Table of shear modulus, elastic constant C44 and lattice parameter c for crystals of the WC type

This table lists shear modulus, elastic constant C44 and lattice parameter c for 6 crystals of the WC type. All values were calculated with LDA in SIESTA.

| crystal | shear modulus (GPa) | C44 (GPa) | c (Å) |
|---|---|---|---|
| TaN | 270.2 | 272.2 | 2.85 |
| NbN | 235.4 | 244.9 | 2.85 |
| MoN | 194.8 | 143.3 | 2.82 |
| HfS | 107.9 | 168.9 | 3.38 |
| ZrS | 98.8 | 150.4 | 3.41 |
| SnS | 17.8 | 25.4 | 3.75 |

The shear modulus ranges from 17.8 GPa for SnS to 270.2 GPa for TaN. A higher shear modulus tends to go with a higher elastic constant C44. MoN and HfS are one exception to this. The shear modulus of MoN is higher (194.8 GPa against 107.9 GPa). Its elastic constant C44 is lower (143.3 GPa against 168.9 GPa). The mean shear modulus is 74.8 GPa for the 3 crystals that contain sulfur. For the remaining crystals it is 233.5 GPa.